**The maximum shift of a host atom, defect formation energy and outward shift of the neighbours of point defects in crystals that contain copper**

The table below collects the maximum shift of a host atom, defect formation energy and outward shift of the neighbours of 19 point defects in crystals that contain copper, all of which were calculated with PBE in VASP 6.6.1.

| crystal | crystal structure | defect | max. shift of a host atom (Å) | defect formation energy (eV) | mean outward shift of neighbours (Å) |
|---|---|---|---|---|---|
| Al5CuWMo | P4/mmm | Cu-on-Al antisite (next to 8 Al and 4 W), cell of 32 atoms | 0.06 | 0.8 | -0.02 |
| Cu2NF | P-4m2 | F vacancy, cell of 31 atoms | 0.21 | 3.3 | -0.04 |
| CuI | zinc blende | Cu-on-I antisite, cell of 32 atoms | 0.19 | 2.7 | -0.19 |
| TiCu4As2P2 | P4/mmm | As-on-Ti antisite, cell of 36 atoms | 0.09 | 3.6 | 0.06 |
| GaCuSe2 | I-42d | Cu-on-Se antisite, cell of 32 atoms | 0.30 | 2.8 | 0.03 |
| ScAlCu2O4 | P-3m1 | O vacancy (next to 3 Al and 1 Cu), cell of 31 atoms | 0.42 | 5.3 | -0.09 |
| Al4CuPt | I422 | Al-on-Cu antisite, cell of 24 atoms | 0.11 | 0.4 | 0.07 |
| Al8Cu3Rh | C2 | Al vacancy (site 4 of 4), cell of 35 atoms | 0.26 | 1.7 | -0.02 |
| Cu2ZnSnSe4 | I-42m | Cu-on-Sn antisite, cell of 32 atoms | 0.19 | 1.1 | -0.19 |
| CaCu2O3 | Pmmn | Cu vacancy, cell of 23 atoms | 0.71 | 1.1 | 0.31 |
| AlCu3 | P4/mmm | Al-on-Cu antisite (site 2 of 2), cell of 32 atoms | 0.10 | -0.2 | 0.02 |
| AlCu | WC type | Al vacancy, cell of 35 atoms | 0.07 | 0.2 | -0.03 |
| Hf2CuSb3 | P-4m2 | Sb vacancy (5-fold site), cell of 23 atoms | 0.16 | 2.6 | 0.08 |
| Cu2Au | CdI2 type | Au vacancy, cell of 26 atoms | 0.08 | 0.5 | -0.05 |
| CuScO2 | P6_3/mmc | Cu-on-Sc antisite, cell of 32 atoms | 0.04 | 7.9 | 0.00 |
| LiCu2P2 | I4/mmm | P-on-Li antisite, cell of 25 atoms | 0.40 | 3.2 | 0.03 |
| SrCuSb | P6_3/mmc | Sb-on-Cu antisite, cell of 24 atoms | 0.33 | 1.0 | 0.33 |
| GaCu3 | P6_3/mmc | Ga vacancy, cell of 23 atoms | 0.06 | 1.6 | -0.03 |
| CuPt | R-3m | Pt vacancy, cell of 31 atoms | 0.05 | 1.8 | -0.05 |

Of all the crystals listed, the Cu-on-Sc antisite in CuScO2 shows the highest defect formation energy (7.9 eV), while the lowest defect formation energy belongs to the Al-on-Cu antisite in AlCu3 (-0.2 eV). The maximum shift of a host atom offers little guidance as to the defect formation energy here, since the two show no clear connection across the table. Averaging the defect formation energy separately gives 4.8 eV for the 3 crystals that contain oxygen and 1.7 eV for the rest of the table.

Here the defects carry no charge, and their energies are defined with respect to atoms exchanged with the pure elements.